## Crystals that contain iodine compared by density, net spin moment per atom and band gap

GPAW calculations with PBE give the density, net spin moment per atom and band gap of the 8 crystals that contain iodine listed here. PBE usually yields slightly larger volumes than measured, hence slightly low densities.

| crystal | structure | density (g/cm³) | net moment per atom (μB) | band gap (eV) |
|---|---|---|---|---|
| Mn2PI | Cm | 5.14 | 0.000 | 0.0 |
| CoPtAsI | P3m1 | 9.61 | 0.082 | 0.0 |
| K2ReI4Cl2 | I4/mmm | 4.13 | 0.333 | 0.6 |
| K2ReICl5 | I4mm | 3.39 | 0.333 | 1.0 |
| K2ReI6 | Fm-3m | 4.48 | 0.333 | 0.8 |
| MnNiPI | P3m1 | 6.08 | 0.758 | 0.0 |
| MnCdAsI | P3m1 | 6.07 | 1.105 | 0.0 |
| MnHI | P6_3/mmc | 3.91 | 1.658 | 0.0 |

Among these crystals, CoPtAsI shows the highest density and K2ReICl5 the lowest, with 9.61 g/cm³ and 3.39 g/cm³. Band gap and density tend to move in opposite directions across the table. K2ReI6 and MnHI run against this trend. The band gap of K2ReI6 is larger (0.8 eV against 0.0 eV), but its density is higher (4.48 g/cm³ against 3.91 g/cm³). Averaged over the 3 crystals that contain rhenium, the density is 4.00 g/cm³. The remaining crystals average 6.16 g/cm³.